This page collects work function, mean nearest-neighbour distance, density of states near the Fermi level and surface energy for 10 films with (0001) faces. All values come from r2SCAN calculations in the unnamed code.

| crystal | crystal structure | film | work function (eV) | mean nearest-neighbour distance (Å) | DOS within 0.2 eV of the Fermi level (states/eV per atom) | surface energy (J/m²) |
|---|---|---|---|---|---|---|
| Sr3MnN3(0001) | P6_3/m | 5.2 Å | 2.56 | 2.0769 | 0.47 | 0.7 |
| BaMo3Se3(0001) | P6_3/m | 11.2 Å | 3.12 | 2.6968 | 0.51 | 0.9 |
| PaPt3(0001) | P6_3/mmc | 7.5 Å | 4.19 | 2.8440 | 0.93 | 1.4 |
| Pt2Bi3Sb(0001) | R-3 | 11.9 Å | 4.22 | 2.7452 | 0.56 | 1.0 |
| TaGe2(0001) | P6_222 | 4.5 Å | 4.33 | 2.6309 | 0.58 | 1.7 |
| Ti4Al3(0001) | P6_3/m | 9.0 Å | 4.36 | 2.7212 | 0.99 | 1.9 |
| Al4CoIr2(0001) | R-3m | 6.6 Å | 4.44 | 2.4685 | 0.53 | 1.7 |
| Ti(0001) | hcp | 11.5 Å | 4.59 | 2.7751 | 1.37 | 2.2 |
| Ru3Mo(0001) | P6_3/mmc | 10.7 Å | 4.61 | 2.5881 | 0.89 | 2.5 |
| Co(0001) | hcp | 10.1 Å | 5.00 | 2.4231 | 0.81 | 2.3 |

The table places Ti(0001) at one end of the density of states near the Fermi level range, with 1.37 states/eV per atom, and Sr3MnN3(0001) at the other, with 0.47 states/eV per atom. In most cases, a higher surface energy goes together with a higher density of states near the Fermi level. The tendency does not hold for Ru3Mo(0001) and Ti4Al3(0001). With 2.5 J/m² against 1.9 J/m², Ru3Mo(0001) has the higher surface energy, yet its density of states near the Fermi level (0.89 states/eV per atom) is lower than that of Ti4Al3(0001) (0.99 states/eV per atom).